The following formation energy, lattice parameter a and density of 9 crystals of space group P3m1 that contain nitrogen come from calculations I ran in SIESTA with RPBE.

```
crystal   formation energy (eV/atom)   a (Å)  density (g/cm³)
HfTiWN3                        -1.12  3.1108           11.658
HfTiRuN3                       -1.01  3.2182            9.595
HfTiVN3                        -1.50  3.0980            8.600
ZnGeN2                          0.02  3.2615            5.527
In2PN                           0.08  3.9455            5.185
MgGeN2                         -0.31  3.2980            4.016
ScAlN2                         -1.47  3.3547            3.248
Al3PN2                         -0.81  3.3440            2.829
Al2PN                          -0.68  3.5125            2.640
```

Crystals with a higher density mostly have a smaller lattice parameter a. In2PN goes against this. Its density is higher than that of Al3PN2 (5.185 g/cm³ against 2.829 g/cm³), yet its lattice parameter a is larger (3.9455 Å against 3.3440 Å). At the top end of lattice parameter a is In2PN with 3.9455 Å. At the bottom end is HfTiVN3 with 3.0980 Å.